A table of volume per atom, density and formation energy for crystals of four elements

The table below lists the volume per atom, density and formation energy of 9 crystals of four elements, calculated with MACE-MPA-0 in MACE 0.3.16. The formula alone determines the mean atomic mass, so that column is not a result of the calculations.

```
crystal              mean atomic mass (u)  volume per atom (Å³)  density (g/cm³)  formation energy (eV/atom)
NiPt2IrSi4 (Pm)                     94.18                14.320           10.920                     -0.6591
PdPtSiGe (Pc)                      100.55                15.773           10.586                     -0.5304
Hf2Ti2CrN5 (Imm2)                   57.47                10.311            9.256                     -1.5114
Zr4Hf2C3N3 (C2/m)                   66.66                12.535            8.831                     -1.2769
Ni2Pd5Si2Ge2 (P3m1)                 77.36                15.051            8.534                     -0.3847
CoNiSiGe (Pmc2_1)                   54.59                12.628            7.178                     -0.4000
Sr2TiPtO6 (I4/m)                    51.42                12.553            6.802                     -2.4811
Sr2RuSnO6 (P4/mbm)                  49.10                13.137            6.206                     -2.1297
AlGa2In3P6 (Cm)                     58.06                23.701            4.068                     -0.3414
```

The density ranges from 4.068 g/cm³ for AlGa2In3P6 up to 10.920 g/cm³ for NiPt2IrSi4. As a rule, the higher the density, the higher the mean atomic mass, though not without exceptions. One pair that goes against it is Hf2Ti2CrN5 (density 9.256 g/cm³, mean atomic mass 57.47 u) and Ni2Pd5Si2Ge2 (density 8.534 g/cm³, mean atomic mass 77.36 u). Hf2Ti2CrN5 has the higher density, yet its mean atomic mass is lower. Ni2Pd5Si2Ge2 is less dense than Hf2Ti2CrN5 even with heavier atoms, since each atom takes up more space: 15.051 Å³ for Ni2Pd5Si2Ge2 and 10.311 Å³ for Hf2Ti2CrN5.